**A look at the band gaps of crystals of space group Pm that contain nitrogen**

I ran LAK calculations in VASP for 7 crystals of space group Pm that contain nitrogen, and the table collects the resulting band gaps. The geometries were relaxed beforehand, using r2SCAN. The mean atomic mass is not a result of the calculations. I read it off the formula.

```
crystal    mean atomic mass (u)  band gap (eV)
Si5GeN8                   23.22            5.0
ZnAl2SiN4                 25.43            3.4
ZnAl2GeN4                 31.00            2.4
ZnAl2SnN4                 36.76            1.6
NbMo3C2N2                 54.10            0.0
TaNb3C2N2                 63.96            0.0
ZrHfN                     94.57            0.0
```

Crystals with a higher mean atomic mass mostly turn out to have a smaller band gap. The band gap decreases step by step as one element moves down its group: ZnAl2SiN4 3.4 eV, ZnAl2GeN4 2.4 eV, ZnAl2SnN4 1.6 eV.